Single layers that contain selenium and their calculated ionisation energy, electron affinity and minimum direct gap

Calculations with HSE06, carried out in VASP, provide the ionisation energy, electron affinity and minimum direct gap of the 20 single layers that contain selenium listed in the table below. Prior to these calculations, the crystal structures were relaxed with LDA.

```
crystal     ionisation energy (eV)  electron affinity (eV)  minimum direct gap (eV)
GaInSe3                      6.400                    5.83                    0.863
GeSeS                        6.084                    5.41                    1.014
ZrHfSeS3                     6.434                    5.04                    1.488
ZrSe2                        5.947                    4.94                    1.854
Zr2PtSnSe8                   5.876                    4.93                    0.947
Zr2HfSe6                     5.909                    4.88                    1.944
Hf2Se3S                      6.065                    4.86                    1.231
Bi2Se3                       6.284                    4.81                    1.798
Hf3Se5S                      5.976                    4.80                    1.378
HfSe2                        5.913                    4.78                    2.208
Sb2Se3                       5.535                    4.63                    1.185
BiSbTeSe2                    5.865                    4.54                    1.578
Bi2TeSe2                     6.260                    4.54                    1.962
Zr2PtSe6                     5.627                    4.41                    1.552
Cd2SeS                       5.401                    4.10                    1.438
MoSeS                        5.963                    3.65                    2.301
MoSe2                        5.723                    3.50                    2.237
WMoSe4                       5.609                    3.44                    2.165
SnSe                         4.864                    3.36                    1.618
Pb2SeS                       4.539                    2.69                    1.851
```

Crystals with a higher ionisation energy tend to have a larger electron affinity as well, although the relation is not strict. Bi2TeSe2 departs from this tendency: its ionisation energy is higher than that of Zr2PtSnSe8 (6.260 eV against 5.876 eV), yet its electron affinity is smaller (4.54 eV against 4.93 eV). Of the crystals in the table, GaInSe3 has the largest electron affinity (5.83 eV) and Pb2SeS the smallest (2.69 eV). ZrSe2 and MoSeS have nearly the same ionisation energy (5.947 eV and 5.963 eV), yet their electron affinity differs clearly (4.94 eV against 3.65 eV). Among the 3 crystals that contain molybdenum, the electron affinity averages 3.53 eV, whereas the remaining crystals average 4.62 eV.